The change in volume per atom and distance to the site's neighbours in this table were calculated for 9 point defects in crystals that contain silicon with PET-OMat-S. The calculations were run in UPET.

```
crystal     crystal structure                                           defect  change in volume (%)  mean distance to neighbours (Å)
Si7Sn                      Cm                                         3.57% Ga                  0.57                           2.4844
Pt2SiGe                  Pmma                                         12.5% Ga                 -0.39                           2.5934
Si5SnC6                  P3m1                                          16.7% P                 24.10                           2.1899
PdPt3Si2                 C222                                           25% As                  3.17                           2.5702
HfTiIr2Si4                 Pm                       Pt-doped, cell of 32 atoms                  0.74                           2.7252
PdPtSi2                P2_1/m  6.25% Al, −2% biaxial strain in the (100) plane                  0.07                           2.6318
Si5Sn                    P3m1                        B-doped, cell of 24 atoms                 -3.77                           2.1259
Si2Ge5Sn                  R3m                                         12.5% Sb                  2.18                           2.7244
Ta2Si                    Ibam    25% Nb, −1% biaxial strain in the (100) plane                  0.32                           3.0057
```

The change in volume per atom is largest for Si5SnC6 with 16.7% P and smallest for B-doped Si5Sn, with values of 24.10 % and -3.77 %. The change in volume per atom does not follow the distance to the site's neighbours in any clear way here.